Calculated densities of states near the Fermi level of crystals that contain sulfur

I calculated the densities of states near the Fermi level of 8 crystals that contain sulfur with LDA, using SIESTA, and put the results in the table below. All geometries had been relaxed with PBE+D3(BJ) before I ran these calculations. The mean atomic mass in the table is taken from the formula and is not a calculation result.

| crystal | structure | DOS within 0.2 eV of the Fermi level (states/eV per atom) | mean atomic mass (u) |
|---|---|---|---|
| HfWSe3S | P3m1 | 0.2 | 105.22 |
| TiSnSe3S | Pm | 0.3 | 72.59 |
| NbReS4 | P-6m2 | 0.7 | 67.89 |
| TaTeS | P-6m2 | 1.1 | 113.54 |
| SnSeS | P6_3mc | 0.4 | 76.58 |
| NbWSeS3 | Cm | 0.5 | 75.32 |
| TaSnSe2S2 | P3m1 | 0.5 | 86.95 |
| NiPS3 | C2/m | 0.6 | 37.17 |

I get the highest density of states near the Fermi level for TaTeS, 1.1 states/eV per atom, and the lowest density of states near the Fermi level for HfWSe3S, 0.2 states/eV per atom. As far as I can tell, the density of states near the Fermi level doesn't follow the mean atomic mass here, in either direction.